## Computed values for crystals that contain bismuth: minimum direct gaps

Using VASP with HSE03, the minimum direct gaps were calculated for 13 crystals that contain bismuth, and the results are gathered in the table. We used crystal structures relaxed earlier with PBE. Only the mean atomic mass is not computed here. It is fixed by the formula of each crystal.

```
crystal	structure	mean atomic mass (u)	minimum direct gap (eV)
V4AgBiO12	P-1	39.59	2.50
CsTi2BiO6	P4/mmm	53.36	2.96
ScAlBi2O6	R3	58.59	2.55
ScBiO3	R3c	60.39	4.15
K6BiAs	P4/mmm	64.81	0.61
NaBiS2	Fdd2	74.02	1.67
CdBiS2Br	C2/m	93.08	2.36
CdBi2S4	I-42d	94.09	1.74
Rb6BiAs	P4/mmm	99.59	0.41
Bi2S3	Pnma	102.83	1.83
TaBiSe4	I4_1/a	117.64	0.88
Bi2Se3	Pnma	130.97	1.40
Bi2Te3	Pnma	160.15	0.97
```

Among these crystals, ScBiO3 has the largest minimum direct gap at 4.15 eV, while Rb6BiAs has the smallest at 0.41 eV. Looking down the table, the crystals with a larger minimum direct gap mostly show a lower mean atomic mass. Still, there are departures from the trend, such as Bi2S3 and K6BiAs. Here Bi2S3 has the larger minimum direct gap, at 1.83 eV against 0.61 eV, while its mean atomic mass is higher, at 102.83 u against 64.81 u. On average, the minimum direct gap comes to 3.04 eV for the 4 crystals that contain oxygen and to 1.32 eV for the others.